# Values of effective hole mass, band gap and effective electron mass for crystals that contain magnesium

The 16 crystals that contain magnesium below are listed with their effective hole mass, band gap and effective electron mass, computed by PBEsol in Quantum ESPRESSO. Structures: relaxed with PBE prior to these calculations. Mean atomic masses are derived from the formulas, not from the calculations.

<table>
<tr><th>crystal</th><th>structure</th><th>hole mass (mₑ)</th><th>band gap (eV)</th><th>electron mass (mₑ)</th><th>mean atomic mass (u)</th></tr>
<tr><td>MgCO3</td><td>R-3c</td><td>3.23</td><td>4.9</td><td>1.140</td><td>17</td></tr>
<tr><td>MgGeN2</td><td>Pna2_1</td><td>0.55</td><td>2.6</td><td>0.236</td><td>31</td></tr>
<tr><td>MgHfAl2O6</td><td>R32</td><td>0.79</td><td>3.8</td><td>0.465</td><td>35</td></tr>
<tr><td>MgZn3O4</td><td>Cm</td><td>0.63</td><td>1.2</td><td>0.195</td><td>36</td></tr>
<tr><td>Mg4HfN4</td><td>P-43m</td><td>1.21</td><td>2.2</td><td>0.342</td><td>37</td></tr>
<tr><td>MgZnCdS3</td><td>P3m1</td><td>0.49</td><td>1.5</td><td>0.170</td><td>50</td></tr>
<tr><td>MgZnSeS</td><td>P3m1</td><td>0.50</td><td>1.5</td><td>0.165</td><td>50</td></tr>
<tr><td>MgZnSe2</td><td>P-4m2</td><td>0.33</td><td>1.6</td><td>0.133</td><td>62</td></tr>
<tr><td>Mg3Cd3Se5S</td><td>P3m1</td><td>0.39</td><td>1.0</td><td>0.127</td><td>70</td></tr>
<tr><td>MgCd3Se2S2</td><td>P3m1</td><td>0.33</td><td>0.9</td><td>0.111</td><td>73</td></tr>
<tr><td>MgZnCdSe3</td><td>P3m1</td><td>0.29</td><td>0.8</td><td>0.095</td><td>73</td></tr>
<tr><td>MgZn5Cd2Se8</td><td>P3m1</td><td>0.32</td><td>0.7</td><td>0.082</td><td>75</td></tr>
<tr><td>MgZnCd2Te3Se</td><td>Pm</td><td>0.20</td><td>0.8</td><td>0.083</td><td>97</td></tr>
<tr><td>MgZnCdTe3</td><td>P3m1</td><td>0.23</td><td>0.8</td><td>0.086</td><td>97</td></tr>
<tr><td>MgZn5Cd2Te8</td><td>P3m1</td><td>0.25</td><td>0.8</td><td>0.076</td><td>100</td></tr>
<tr><td>MgPbTeSe</td><td>P3m1</td><td>0.50</td><td>0.8</td><td>0.377</td><td>110</td></tr>
</table>

Crystals with a larger effective electron mass tend to have a larger effective hole mass. The trend does not hold for MgPbTeSe relative to MgZn3O4: effective electron mass 0.377 mₑ against 0.195 mₑ, effective hole mass 0.50 mₑ against 0.63 mₑ. The crystal with the larger effective electron mass thus has the smaller effective hole mass.

Extremes of effective electron mass: maximum 1.140 mₑ (MgCO3), minimum 0.076 mₑ (MgZn5Cd2Te8). The effective electron mass decreases steadily down the group: MgZnCdS3 0.170 mₑ, MgZnCdSe3 0.095 mₑ, MgZnCdTe3 0.086 mₑ. The 3 crystals that contain oxygen have a mean effective electron mass of 0.600 mₑ, the remaining ones 0.160 mₑ.